For 15 point defects in crystals that contain hydrogen, maximum gap near the Fermi level, distance to the site's neighbours and maximum atomic spin moment were computed at the PBEsol level with GPAW 26.7.0, as listed below.

```
crystal,crystal structure,defect,max. gap near the Fermi level (eV),mean distance to neighbours (Å),max. spin moment of an atom (μB)
Sr2H2BrCl,P4mm,"S-doped, cell of 24 atoms",2.7,3.291,0.28
RbKH2,P4/mmm,25% O,3.4,3.109,0.31
NaHF2,R-3m,"Pb-doped, cell of 32 atoms",4.6,2.599,0.20
NaH,rock salt,"Sn-doped, cell of 32 atoms",1.8,2.496,0.14
NaLi2H3,P-3m1,"Ca-doped, cell of 54 atoms",3.3,2.273,0.12
ScHF2,P4/mmm,6.25% O,2.4,1.932,0.23
Mg4H7F,Amm2,"Ag-doped, cell of 24 atoms",2.4,1.926,0.26
LiAlH4,P-43m,"Cd-doped, cell of 48 atoms",3.0,1.798,0.07
MgAl2H8,–,"Cd-doped, sheet, cell of 44 atoms",2.6,1.787,0.20
LiHS,Pmc2_1,"Sb-doped, cell of 24 atoms",1.8,1.721,0.29
Cs2PtH6,Fm-3m,"Cr-doped, cell of 36 atoms",2.1,1.697,1.95
ZnH8Br2N4,C2/m,"Si-doped, cell of 30 atoms",2.3,1.491,0.20
LiTeH,Pmc2_1,12.5% P,1.2,1.440,0.23
NaHO,–,"25% P, sheet",1.7,1.428,0.31
CdH2O2,–,"N-doped, sheet, cell of 35 atoms",1.6,1.032,0.21
```

As a rule, the entries with larger maximum gaps near the Fermi level also show larger distances to the site's neighbours. Counterexample: Cd-doped MgAl2H8, maximum gap near the Fermi level 2.6 eV, distance to the site's neighbours 1.787 Å, against Sn-doped NaH, maximum gap near the Fermi level 1.8 eV, distance to the site's neighbours 2.496 Å. The maximum gap near the Fermi level is larger for Cd-doped MgAl2H8, the distance to the site's neighbours smaller. The distance to the site's neighbours ranges from 1.032 Å for N-doped CdH2O2 to 3.291 Å for S-doped Sr2H2BrCl.